Computed distance to the site's neighbours and change in volume per atom of point defects in crystals that contain gallium

This table gives computed distance to the site's neighbours and change in volume per atom for 18 point defects in crystals that contain gallium. The calculations used PET-OMat-S as implemented in UPET.

```
crystal     crystal structure                                                               defect  mean distance to neighbours (Å)  change in volume (%)
Ga2InAsP2                P3m1                                           Se-doped, cell of 24 atoms                            2.667                 2.154
Al2GaAs3                 P3m1                                           Sb-doped, cell of 24 atoms                            2.619                 1.995
InGaZnO4                  R3m                                           Si-doped, cell of 28 atoms                            1.878                −3.429
GaN               zinc blende                                            S-doped, cell of 32 atoms                            2.288                 3.633
GaInN2                     Cm                                            C-doped, cell of 36 atoms                            2.060                 0.574
YScGaN3                  P3m1                                            C-doped, cell of 24 atoms                            2.238                 0.942
AlGa2AsN2                P3m1                                                              12.5% O                            2.103                 1.708
GaIn4Sb5                  R3m                                           Cd-doped, cell of 30 atoms                            2.830                −0.375
ThGaRh                  P-62m                                                             16.7% Zr                            3.051                −2.678
GaAgO2                   R-3m                                                             14.3% Hg                            2.189                 1.104
Ga2O3                    R-3c                                                              4.17% N                            1.971                 0.640
Al3GaSb4                  R3m                                           Pb-doped, cell of 32 atoms                            2.935                 2.164
Al2Ga2As3P              P-4m2  Pb-doped, +0.5% biaxial strain in the (001) plane, cell of 32 atoms                            2.714                 1.488
BaGa2H2                 P-3m1                                           Al-doped, cell of 30 atoms                            1.707                 0.313
Al3Ga3PN5                P3m1                                           Mg-doped, cell of 36 atoms                            2.114                 1.241
AlGaIn2O6               P-6m2                                                              16.7% F                            1.997                 6.763
Ti2GaN               P6_3/mmc                                                                25% C                            2.100                 1.237
VGaC2                     R3m                                           Hf-doped, cell of 28 atoms                            2.163                 2.323
```

We find no clear trend between the change in volume per atom and the distance to the site's neighbours.